Calculated band gap, minimum optical phonon frequency, maximum zone-centre phonon frequency without LO shift and mean nearest-neighbour distance of crystals of space group P2/c

The table lists band gap, minimum optical phonon frequency, maximum zone-centre phonon frequency without LO shift and mean nearest-neighbour distance for 8 crystals of space group P2/c, calculated with r2SCAN in the unnamed plane-wave code.

| crystal | band gap (eV) | min. optical phonon at Γ (cm⁻¹) | max. phonon at Γ, no LO shift (cm⁻¹) | mean nearest-neighbour distance (Å) |
|---|---|---|---|---|
| ScTaO4 | 4.665 | 115.6 | 830.9 | 1.9520 |
| TaInO4 | 4.258 | 108.3 | 820.4 | 1.9623 |
| YTaO4 | 4.589 | 119.6 | 815.4 | 1.9741 |
| ZrHfO4 | 4.716 | 113.0 | 797.6 | 2.0619 |
| LaTaO4 | 4.442 | 101.7 | 793.1 | 2.0026 |
| GeSnO4 | 2.417 | 155.2 | 790.7 | 1.9039 |
| ZnSnO3 | 0.000 | 47.5 | 685.4 | 1.9958 |
| AgAuTe4 | 0.000 | 42.7 | 170.0 | 2.7109 |

Of all entries, AgAuTe4 shows the lowest minimum optical phonon frequency, 42.7 cm⁻¹, and GeSnO4 the highest minimum optical phonon frequency, 155.2 cm⁻¹. Sorting by mean nearest-neighbour distance roughly reverses the order by minimum optical phonon frequency: the larger the mean nearest-neighbour distance, the lower the minimum optical phonon frequency, on the whole. Exceptions exist, among them ZrHfO4 and ZnSnO3. The mean nearest-neighbour distance of ZrHfO4 is larger (2.0619 Å versus 1.9958 Å), while its minimum optical phonon frequency is higher (113.0 cm⁻¹ versus 47.5 cm⁻¹).